Computed shear modulus, electronic permittivity and maximum zone-centre phonon frequency without LO shift for a set of crystals of four elements

Using VASP 6.6.1 at the PBE+D3(BJ) level, the shear modulus, electronic permittivity and maximum zone-centre phonon frequency without LO shift were computed for 16 crystals of four elements, and the table below reports them.

```
crystal            shear modulus (GPa)  electronic relative permittivity  max. phonon at Γ, no LO shift (cm⁻¹)
WMoSe3S (Cm)                        43                             13.58                                 398.3
Al4TeSe2S (P3m1)                    18                              7.15                                 460.4
AlB3PN3 (Pmm2)                      61                              6.71                                1266.9
AlB2PN2 (Cm)                        50                              5.90                                1379.5
Zr2BrN2Cl (Pmm2)                    30                              5.63                                 645.2
Al2Se2BrCl (Pmm2)                   24                              5.62                                 384.9
LuScI2O2 (P4mm)                     25                              5.48                                 547.1
SbAsI3Cl3 (P3)                       5                              5.37                                 272.3
GaSbI3Cl3 (P3)                       6                              5.22                                 263.0
InSbI3Cl3 (P3)                       6                              5.08                                 234.9
LuScBr2O2 (P4mm)                    21                              4.56                                 581.7
ZrHfI4Cl4 (P2)                       6                              4.28                                 359.8
ZnCdI2Br2 (Pmm2)                     7                              4.27                                 210.8
In2BrClO2 (Pmm2)                    21                              3.95                                 604.3
CaMgH4O4 (C2/m)                     30                              2.72                                3738.1
ZrHfCl4F4 (P2)                       6                              2.71                                 662.1
```

As a broad tendency, the crystals with a higher maximum zone-centre phonon frequency without LO shift are also the ones with a higher shear modulus, though not in every case. Not every pair fits the tendency. The maximum zone-centre phonon frequency without LO shift of ZrHfCl4F4 (662.1 cm⁻¹) is higher than that of Al2Se2BrCl (384.9 cm⁻¹), but the shear modulus of ZrHfCl4F4, 6 GPa, is lower than the 24 GPa found for Al2Se2BrCl. Of the crystals in the table, AlB3PN3 has the highest shear modulus, at 61 GPa, and SbAsI3Cl3 the lowest shear modulus, at 5 GPa. If the crystals that contain nitrogen are taken separately, their 3 values of shear modulus average 47 GPa, whereas the others average 17 GPa.